Logged here are 6 films with (001) faces with their net spin moment per atom, work function and density of states near the Fermi level, computed at the PBE level using Quantum ESPRESSO. The crystal structures had been relaxed beforehand with PBEsol.

```
crystal	crystal structure	film	net moment per atom (μB)	work function (eV)	DOS within 0.2 eV of the Fermi level (states/eV per atom)
Sr2VO4(001)	I4/mmm	6.3 Å	0.11	1.746	0.39
Ni(001)	fcc	6.9 Å	0.68	4.921	1.74
Co4Pt2Rh3(001)	–	12 Å, Pt at the surface	0.98	5.255	1.39
CrGeTe2(001)	Pnnm	8.1 Å	1.00	4.280	0.27
CrFe2(001)	Fmmm	17.8 Å	1.30	4.724	1.01
Fe(001)	fcc	10.2 Å	1.82	4.830	1.19
```

Where the density of states near the Fermi level is higher, the work function is mostly larger as well, though not in every case. Compare Sr2VO4(001) and CrGeTe2(001). Although Sr2VO4(001) has the higher density of states near the Fermi level (0.39 states/eV per atom, with 0.27 states/eV per atom for CrGeTe2(001)), its work function is smaller, at 1.746 eV against 4.280 eV. Of the crystals listed, Co4Pt2Rh3(001) has the largest work function, at 5.255 eV, whilst Sr2VO4(001) has the smallest, at 1.746 eV.